For 12 crystals of two elements, the Poisson's ratio and Drude plasma energy given below were computed with the unnamed code at the PBEsol level.

```
crystal    structure  Poisson's ratio  Drude plasma energy (eV)
AgMo3           Cmmm             0.39                     6.685
Ta2Ni         I4/mcm             0.33                     3.939
LaAl2    cubic Laves             0.22                     3.726
Li3Cu     Cu3Au type             0.31                     6.127
LuAu2         I4/mmm             0.33                     5.158
VB2           P6/mmm             0.17                     6.168
Nb2Ru         I4/mmm             0.38                     5.807
TaB2        I4_1/amd             0.22                     8.795
ScSe       NiAs type             0.25                     3.680
Cu2Ru           Immm             0.36                     6.351
RhW           P4/mmm             0.27                     7.234
HfSi2           Fddd             0.20                     5.744
```

The present results reveal no clear association between Drude plasma energy and Poisson's ratio. The highest Drude plasma energy in the table, 8.795 eV, belongs to TaB2, and the lowest, 3.680 eV, to ScSe.